Each of the 12 crystals that contain cadmium in the table was calculated with MACE-MPA-0 in MACE 0.3.16, and the rows give the resulting mean nearest-neighbour distance, elastic constant C33, elastic constant C44 and maximum zone-centre phonon frequency without LO shift.

```
crystal            mean nearest-neighbour distance (Å)  C33 (GPa)  C44 (GPa)  max. phonon at Γ, no LO shift (cm⁻¹)
Mg6CdTe5Se2 (R3m)                                2.729         67      11.04                                283.46
Cd5TeSe4 (I-4m2)                                 2.722         47      19.47                                185.72
Cd6SeS5 (P3m1)                                   2.586         82      12.02                                272.42
MgCd2SeS2 (P3m1)                                 2.549         79      13.31                                325.62
MgAlGa3CdS8 (R3m)                                2.455        141      24.21                                380.13
Mg2Zn2CdS5 (R3m)                                 2.410        107      17.40                                373.93
In2Cd3O6 (R3m)                                   2.195        172      23.72                                537.11
Mg4CdO5 (I4/m)                                   2.092        234     105.12                                529.43
TaCd2BiO6 (R-3)                                  2.091        165      52.81                                698.45
CdGeN2 (R3m)                                     1.953        287      31.01                                737.36
CdGeN2 (P3m1)                                    1.948        302      29.72                                737.70
Cd2SiSnO6 (R3)                                   1.936        188      21.27                                652.49
```

In most pairs of crystals, the one with the higher elastic constant C44 also has the higher elastic constant C33. The tendency does not hold for Cd5TeSe4 compared with Cd6SeS5. With 19.47 GPa its elastic constant C44 is higher than the 12.02 GPa of Cd6SeS5, while its elastic constant C33 of 47 GPa is lower than 82 GPa.